Table of band gaps for crystals that contain oxygen

Calculations with GLLB-SC in GPAW 26.7.0 gave band gaps for 10 crystals that contain oxygen, as tabulated below. Crystal structures were relaxed beforehand with r2SCAN+D3(BJ). The mean atomic mass is not a calculated result. It follows from the formula.

\begin{tabular}{lrrr}
\hline
crystal & structure & mean atomic mass (u) & band gap (eV) \\
\hline
ScHO2 & Cmc2\_1 & 19.5 & 7.733 \\
AsPO4 & Pnma & 28.3 & 7.710 \\
H2SeO3 & P1 & 21.5 & 7.145 \\
BaO & P4/nmm & 76.7 & 6.625 \\
As2O3 & Fd-3m & 39.6 & 6.553 \\
AgCNO & P2\_1/m & 37.5 & 4.850 \\
CdMoTeO6 & P-42\_1m & 48.0 & 4.715 \\
SnO2 & P6\_3mc & 50.2 & 4.069 \\
CdH2O2 & P-3m1 & 29.3 & 3.860 \\
Hg2TeO3 & Pma2 & 96.1 & 3.467 \\
\hline
\end{tabular}

Band gap generally runs against mean atomic mass: crystals whose mean atomic mass is higher mostly have a smaller band gap. An exception: BaO has a mean atomic mass of 76.7 u against 29.3 u for CdH2O2, so the higher value, but a band gap of 6.625 eV against 3.860 eV, which is larger. Band gap is largest for ScHO2 (7.733 eV) and smallest for Hg2TeO3 (3.467 eV).